A table of volume per atom, Fermi velocity and formation energy for crystals of space group P4/mmm that contain oxygen

Using PBE in VASP, we calculated the volume per atom, Fermi velocity and formation energy of 7 crystals of space group P4/mmm that contain oxygen, and the results are listed below.

```
crystal,volume per atom (Å³),mean Fermi velocity (×10⁵ m/s),formation energy (eV/atom)
AgAuO,16.503,7.4,0.21
In2CO,13.831,7.9,0.03
SrCuO2,13.661,6.5,-1.73
CaCuO2,12.098,6.6,-1.79
ZnFeO2,10.470,3.9,-0.87
LiCoO2,8.175,3.3,-1.28
LiNiO2,8.060,3.4,-1.15
```

In most cases, the crystals with a larger volume per atom also show a higher Fermi velocity. Counterexample: AgAuO, volume per atom 16.503 Å³, Fermi velocity 7.4 ×10⁵ m/s, against In2CO, volume per atom 13.831 Å³, Fermi velocity 7.9 ×10⁵ m/s. The volume per atom is larger for AgAuO, the Fermi velocity lower. For volume per atom, the extremes are AgAuO (16.503 Å³), with the largest value, and LiNiO2 (8.060 Å³), with the smallest value.